Crystals of space group P-6m2: degree of spin polarisation near the Fermi level and maximum atomic spin moment

Listed here are 8 crystals of space group P-6m2 together with their degree of spin polarisation near the Fermi level and maximum atomic spin moment. The values come from r2SCAN calculations run in the unnamed plane-wave code. The structures used here come from an earlier relaxation with PBE+D3(BJ).

```
crystal,degree of spin polarisation (%),max. spin moment of an atom (μB)
VWSe4,44,1.0
VMoS4,53,0.9
ScVTe2Se2,25,1.4
ZrVS4,29,1.0
LaVTe2Se2,87,2.1
ZrReS4,35,0.2
TiReS4,63,0.4
VWS4,58,0.8
```

In this table, the degree of spin polarisation near the Fermi level and the maximum atomic spin moment show no clear relation to each other.